The following table contains the density of states near the Fermi level and distance to the site's neighbours of 12 point defects in crystals that contain scandium. All values are calculated, using r2SCAN in VASP.

```json
[
  {"crystal": "ScAl2", "crystal structure": "cubic Laves", "defect": "Ge-doped, cell of 24 atoms", "DOS within 0.4 eV of the Fermi level (states/eV per atom)": 0.5, "mean distance to neighbours (Å)": 2.6933},
  {"crystal": "ScAg", "crystal structure": "CsCl type", "defect": "Zr-doped, cell of 32 atoms", "DOS within 0.4 eV of the Fermi level (states/eV per atom)": 0.9, "mean distance to neighbours (Å)": 2.9538},
  {"crystal": "ScN", "crystal structure": "rock salt", "defect": "V-doped, cell of 32 atoms", "DOS within 0.4 eV of the Fermi level (states/eV per atom)": 0.1, "mean distance to neighbours (Å)": 2.1854},
  {"crystal": "ScB2", "crystal structure": "P6/mmm", "defect": "C-doped, cell of 24 atoms", "DOS within 0.4 eV of the Fermi level (states/eV per atom)": 0.3, "mean distance to neighbours (Å)": 1.7719},
  {"crystal": "ScZr", "crystal structure": "P3m1", "defect": "5% W", "DOS within 0.4 eV of the Fermi level (states/eV per atom)": 1.2, "mean distance to neighbours (Å)": 3.1539},
  {"crystal": "ScRu2", "crystal structure": "P6_3/mmc", "defect": "25% Hf", "DOS within 0.4 eV of the Fermi level (states/eV per atom)": 1.0, "mean distance to neighbours (Å)": 3.0547},
  {"crystal": "ScAl", "crystal structure": "CsCl type", "defect": "Au-doped, cell of 32 atoms", "DOS within 0.4 eV of the Fermi level (states/eV per atom)": 0.5, "mean distance to neighbours (Å)": 2.9168},
  {"crystal": "ScRu", "crystal structure": "CsCl type", "defect": "Zr-doped, cell of 32 atoms", "DOS within 0.4 eV of the Fermi level (states/eV per atom)": 0.8, "mean distance to neighbours (Å)": 2.7576},
  {"crystal": "Sc8CN3", "crystal structure": "R-3m", "defect": "Hf-doped, cell of 24 atoms", "DOS within 0.4 eV of the Fermi level (states/eV per atom)": 0.6, "mean distance to neighbours (Å)": 2.1869},
  {"crystal": "ScS", "crystal structure": "rock salt", "defect": "N-doped, cell of 32 atoms", "DOS within 0.4 eV of the Fermi level (states/eV per atom)": 0.5, "mean distance to neighbours (Å)": 2.3109},
  {"crystal": "ScZnSi", "crystal structure": "P-6m2", "defect": "As-doped, cell of 36 atoms", "DOS within 0.4 eV of the Fermi level (states/eV per atom)": 0.4, "mean distance to neighbours (Å)": 2.3643},
  {"crystal": "LaScAl4", "crystal structure": "Pmma", "defect": "Si-doped, cell of 24 atoms", "DOS within 0.4 eV of the Fermi level (states/eV per atom)": 0.5, "mean distance to neighbours (Å)": 2.7184}
]
```

On the whole, the distance to the site's neighbours is larger where the density of states near the Fermi level is higher, though the tendency is not strict. Comparing Hf-doped Sc8CN3 with Ge-doped ScAl2 gives a counterexample. The density of states near the Fermi level is higher for Hf-doped Sc8CN3 (0.6 states/eV per atom against 0.5 states/eV per atom), while the distance to the site's neighbours is smaller (2.1869 Å against 2.6933 Å). ScZr with 5% W shows the largest distance to the site's neighbours, 3.1539 Å, whereas C-doped ScB2 shows the smallest, 1.7719 Å.